# Poisson's ratio and minimum direct gap for a set of crystals that contain oxygen

All values in the table below are results of calculations with LDA in the unnamed code. They give the Poisson's ratio and minimum direct gap of 10 crystals that contain oxygen.

| crystal | Poisson's ratio | minimum direct gap (eV) |
|---|---|---|
| Ba2I2O (Ibam) | 0.3449 | 2.9 |
| Rb2TaNbO6 (P4/mmm) | 0.2359 | 1.9 |
| LiCoO2 (R-3m) | 0.2629 | 1.0 |
| MgSnO3 (R-3) | 0.2816 | 3.1 |
| Cs2RbTaO8 (I-42m) | 0.3537 | 3.6 |
| ScAlO3 (R-3) | 0.2960 | 4.6 |
| NaCoO2 (R-3m) | 0.2492 | 0.9 |
| Cs2TaNbO6 (P4/mmm) | 0.2349 | 1.3 |
| CaTi2PbO6 (P4/mmm) | 0.2725 | 2.1 |
| Ba2SrCaTi4O12 (I4/mmm) | 0.2580 | 1.9 |

A larger minimum direct gap goes, as a rule, with a higher Poisson's ratio. The tendency does not hold for Rb2TaNbO6 and LiCoO2. With a minimum direct gap of 1.9 eV, Rb2TaNbO6 exceeds LiCoO2 (1.0 eV), but the Poisson's ratio of Rb2TaNbO6, 0.2359, is lower than that of LiCoO2, 0.2629. Likewise, Cs2TaNbO6 has a larger minimum direct gap than NaCoO2, at 1.3 eV compared with 0.9 eV, but the Poisson's ratio of Cs2TaNbO6 (0.2349) is lower than that of NaCoO2 (0.2492). The largest minimum direct gap in the table belongs to ScAlO3, with 4.6 eV, and the smallest to NaCoO2, with 0.9 eV.

Not all of these crystals are necessarily accessible in practice. Calculations of this kind do not settle the question, and some of the crystals exist only on paper.